This table covers 11 point defects in crystals that contain silicon. The change in volume per atom and distance to the site's neighbours shown for each were computed with PBEsol, and the runs were done in VASP 6.6.1.

```
crystal	crystal structure	defect	change in volume (%)	mean distance to neighbours (Å)
SiGeSn	P-3m1	P-doped, cell of 24 atoms	-0.2	2.4655
SiSn	P-3m1	25% P	0.5	2.5885
CoNiSiGe	Pmm2	12.5% Cu	0.8	2.4461
HfTiSi2	Cm	12.5% Ge	0.8	2.6465
Be4NiSi	F-43m	Ge-doped, cell of 48 atoms	1.0	2.5361
PdPtSi2	Pmc2_1	12.5% As, +2.4% biaxial strain in the (010) plane	1.1	2.6825
Ti2WMoSi4	Pmm2	Hf-doped, cell of 32 atoms	1.3	2.8063
Si	I4_1/amd	2.08% In	1.7	2.7616
Si5Ge6Sn	Pmm2	Sb-doped, cell of 24 atoms	2.0	2.6917
SiGe5N8	I-4	In-doped, cell of 28 atoms	3.3	2.0781
SiO2	P4_12_12	Ga-doped, cell of 24 atoms	4.3	1.8159
```

Of all the crystals listed, Hf-doped Ti2WMoSi4 has the largest distance to the site's neighbours (2.8063 Å) and Ga-doped SiO2 the smallest (1.8159 Å). Across the table, the change in volume per atom does not follow the distance to the site's neighbours in any obvious way.